### Crystals of space group P1 that contain sulfur, calculated formation energy, mean nearest-neighbour distance and band gap

The table lists the formation energy, mean nearest-neighbour distance and band gap of 11 crystals of space group P1 that contain sulfur, calculated with PBEsol in VASP.

```
crystal        formation energy (eV/atom)  mean nearest-neighbour distance (Å)  band gap (eV)
In4Cu4TeSe3S4                       -0.39                               2.3712            0.0
Li2Sb2SeS3                          -0.70                               2.5974            0.0
Hg4TeSeS2                           -0.16                               2.5951            0.0
Pt8SeS7                             -0.42                               2.3150            0.2
AlGa3Te2Se2S2                       -0.58                               2.3800            1.7
GaInAu2S6                           -0.29                               2.3586            1.2
Sn6TeSe3S4                          -0.37                               2.7271            0.0
Fe4Sb3AsS4                          -0.51                               2.2746            0.5
Ag4SiGeS6                           -0.30                               2.2601            0.7
In2Cu2TeSeS2                        -0.37                               2.3823            0.0
ZnCu2SnTe3S                         -0.24                               2.4127            0.0
```

The mean nearest-neighbour distance tends to be smaller where the band gap is larger. AlGa3Te2Se2S2 and Pt8SeS7 go against this. AlGa3Te2Se2S2 has the larger band gap (1.7 eV against 0.2 eV), yet its mean nearest-neighbour distance is larger: 2.3800 Å against 2.3150 Å. The mean nearest-neighbour distance is largest for Sn6TeSe3S4 (2.7271 Å) and smallest for Ag4SiGeS6 (2.2601 Å).